The table below lists the effective hole mass and lattice parameter a of 7 crystals of space group Imma that contain sulfur. All values were calculated with r2SCAN in the unnamed plane-wave code.

\begin{tabular}{lrr}
\hline
crystal & hole mass (mₑ) & a (Å) \\
\hline
ZrPtS4 & 0.79 & 7.23 \\
ZnCdGeS4 & 1.11 & 7.36 \\
Y2Cu2SeSO2 & 0.83 & 5.43 \\
PtSnS4 & 0.69 & 7.15 \\
ZnCdSiS4 & 1.12 & 7.19 \\
HfSnS4 & 0.74 & 7.31 \\
MgZnSiS4 & 1.09 & 7.11 \\
\hline
\end{tabular}

In this table, the lattice parameter a and the effective hole mass show no clear relation to each other. Among the crystals in the table, ZnCdGeS4 has the largest lattice parameter a (7.36 Å) and Y2Cu2SeSO2 has the smallest lattice parameter a (5.43 Å). Although the lattice parameter a of PtSnS4 (7.15 Å) is close to that of MgZnSiS4 (7.11 Å), the two differ clearly in effective hole mass, with 0.69 mₑ and 1.09 mₑ.